**Computed maximum gap near the Fermi level, distance to the site's neighbours and change in volume per atom of point defects in crystals that contain gallium**

For 18 point defects in crystals that contain gallium, the table gives the maximum gap near the Fermi level, distance to the site's neighbours and change in volume per atom that VASP 6.6.1 yields at the r2SCAN+D3(BJ) level.

| crystal | crystal structure | defect | max. gap near the Fermi level (eV) | mean distance to neighbours (Å) | change in volume (%) |
|---|---|---|---|---|---|
| Ga3InSe3S | P3m1 | Si-doped, cell of 32 atoms | 0.68 | 2.3118 | 0.0 |
| GaInTe2 | P3m1 | 5.56% Br | 0.49 | 2.8562 | -0.8 |
| Ga2SeS | P-6m2 | 25% P | 0.58 | 2.2638 | 0.2 |
| GaIn3Te2Se2 | P3m1 | Sb-doped, cell of 32 atoms | 0.24 | 2.8122 | -0.8 |
| Ga4TeSe3 | P6_3mc | 4.17% Ge | 0.59 | 2.5502 | 0.3 |
| GaIn3TeSe3 | P3m1 | I-doped, cell of 32 atoms | 0.51 | 2.8636 | 1.9 |
| GaIn3Se2S2 | Pm | 25% Br | 0.92 | 2.8558 | 0.8 |
| Ga3In5Se5S3 | Cm | 20% Cd | 0.43 | 2.5709 | -0.4 |
| GaTlTeSe | R3m | Bi-doped, cell of 28 atoms | 0.26 | 2.6999 | 0.0 |
| Ga3InTe4 | P3m1 | 5.56% Si | 0.39 | 2.5687 | -0.3 |
| Ga2SnI6 | R3 | Bi-doped, cell of 36 atoms | 1.83 | 3.2779 | 0.0 |
| GaSe | P-6m2 | Pb-doped, cell of 32 atoms | 0.32 | 2.7460 | 2.3 |
| Ga2TeSe | P6_3mc | S-doped, cell of 32 atoms | 0.91 | 2.4095 | -0.6 |
| Ga4In2Se3S3 | Cm | 12.5% Si | 1.01 | 2.3294 | -0.2 |
| Ga3InTe2Se2 | P3m1 | As-doped, cell of 32 atoms | 0.57 | 2.4572 | -1.1 |
| GaTe | P6_3/mmc | S-doped, cell of 32 atoms | 0.48 | 2.4047 | -1.9 |
| Ga2In2Se3S | P3m1 | Mn-doped, cell of 32 atoms | 0.84 | 2.4604 | -1.2 |
| GaBP2 | R3m | Sn-doped, cell of 28 atoms | 0.53 | 2.4164 | 1.5 |

Sorting by the change in volume per atom leaves the distance to the site's neighbours without any clear pattern. Of all entries, Pb-doped GaSe has the largest change in volume per atom, at 2.3 %, and S-doped GaTe has the smallest, at -1.9 %.